### Comparison of crystals of space group I-42d by calculated density, elastic constant C12, lattice parameter a and elastic constant C13

The table reports density, elastic constant C12, lattice parameter a and elastic constant C13 for 6 crystals of space group I-42d. These values were not measured but calculated, with MACE-MPA-0+D3(BJ) in MACE 0.3.16.

\begin{tabular}{lrrrr}
\hline
crystal & density (g/cm³) & C12 (GPa) & a (Å) & C13 (GPa) \\
\hline
Mg2GeO4 & 3.6 & 76.3 & 7.1387 & 63.34 \\
NaAlSe2 & 3.5 & 30.2 & 6.6891 & 27.61 \\
Hf2AlPt2Sb & 12.2 & 131.1 & 6.2537 & 125.87 \\
AlAgSe2 & 5.0 & 54.9 & 6.0449 & 50.65 \\
LiGaSe2 & 4.3 & 28.1 & 5.7722 & 36.61 \\
Ga2GeS & 4.6 & 56.1 & 5.6520 & 52.70 \\
\hline
\end{tabular}

The elastic constant C13 is highest for Hf2AlPt2Sb (125.87 GPa) and lowest for NaAlSe2 (27.61 GPa). Crystals with a higher elastic constant C12 tend to have a higher elastic constant C13 as well.

Counter to the trend, NaAlSe2 shows an elastic constant C13 of 27.61 GPa, which is lower than the 36.61 GPa found for LiGaSe2, even though NaAlSe2 has the higher elastic constant C12 (30.2 GPa against 28.1 GPa). A mean elastic constant C13 of 38.29 GPa is obtained for the 3 crystals that contain selenium, and one of 80.64 GPa for the rest.